For 7 crystals with the cubic perovskite structure, the density of states near the Fermi level, maximum atomic spin moment and degree of spin polarisation near the Fermi level were calculated with PBEsol using ABINIT and are given below.

```
crystal	DOS within 0.2 eV of the Fermi level (states/eV per atom)	max. spin moment of an atom (μB)	degree of spin polarisation (%)
YMnS3	0.260	3.05	18
SrCoO3	0.634	1.84	74
CaCoO3	0.631	1.84	76
MgCoO3	0.668	1.82	78
BaCrO3	0.670	1.80	99
SrRuO3	0.542	0.99	6
CeGaO3	1.802	0.97	100
```

Crystals with a higher degree of spin polarisation near the Fermi level mostly have a higher density of states near the Fermi level as well. YMnS3 does not follow this tendency: its degree of spin polarisation near the Fermi level is higher than that of SrRuO3 (18 % compared with 6 %), yet its density of states near the Fermi level is lower (0.260 states/eV per atom compared with 0.542 states/eV per atom). BaCrO3 and CeGaO3 have almost the same degree of spin polarisation near the Fermi level (99 % and 100 %) but clearly different density of states near the Fermi level (0.670 states/eV per atom and 1.802 states/eV per atom). The density of states near the Fermi level neither rises nor falls consistently down the group in the series MgCoO3 0.668 states/eV per atom, CaCoO3 0.631 states/eV per atom, SrCoO3 0.634 states/eV per atom. In this set, YMnS3 has the lowest density of states near the Fermi level, 0.260 states/eV per atom, and CeGaO3 the highest, 1.802 states/eV per atom.